For 6 crystals of space group Cmm2 that contain germanium, the band gaps were calculated with PBEsol, using FLEUR MaX-R8.1. The results are gathered in the table below. Before these calculations, the structures had been relaxed with another method, r2SCAN. The column with the mean atomic mass is not calculated. Its values follow from the formula of each crystal.

| crystal | band gap (eV) | mean atomic mass (u) |
|---|---|---|
| HfTiSiGe | 0.0 | 82 |
| TiNbSiGe | 0.0 | 60 |
| Si5GeSn2 | 0.2 | 56 |
| TiVSiGe | 0.0 | 50 |
| Si5Ge3 | 0.3 | 45 |
| HfSiGeSnO8 | 2.2 | 44 |

The mean band gap is 0.0 eV for the 3 crystals that contain titanium, and 0.9 eV for those that do not. The band gap and the mean atomic mass tend to move in opposite directions: where the band gap is larger, the mean atomic mass is mostly lower. The tendency is not without exceptions. Compare Si5GeSn2 with TiVSiGe: the band gap of Si5GeSn2, 0.2 eV, is larger than the 0.0 eV of TiVSiGe, and yet the mean atomic mass of Si5GeSn2, 56 u, is higher than that of TiVSiGe, 50 u.